# Comparison of ionisation energy, electron affinity and minimum direct gap across films that contain nitrogen

This table collects the ionisation energy, electron affinity and minimum direct gap of 7 films that contain nitrogen. The values come from HSEsol calculations carried out in the unnamed plane-wave code. All structures had been relaxed with PBE before these calculations.

```
crystal	crystal structure	film	ionisation energy (eV)	electron affinity (eV)	minimum direct gap (eV)
YScIn2N4(11-20)	–	7 Å, Y at the surface	4.76	2.693	2.110
Sc3AlN4(010)	C2/m	4.7 Å	4.03	2.752	1.281
ScInN2(11-20)	–	7 Å, Sc at the surface	5.27	2.994	2.391
ScAlIn2N4(010)	Cm	8.6 Å	5.47	3.441	2.036
La4Se3N2(100)	Pnnm	7.2 Å	5.67	3.520	2.189
Al9SbAs2N6(100)	–	10 Å, Sb at the surface	5.64	3.651	2.025
BN(110)	zinc blende	3.8 Å	7.16	5.396	1.968
```

Knowing the minimum direct gap of a crystal in this table says little about its electron affinity. For the 3 entries that contain aluminium, the mean minimum direct gap comes to 1.781 eV. For the rest it is 2.164 eV.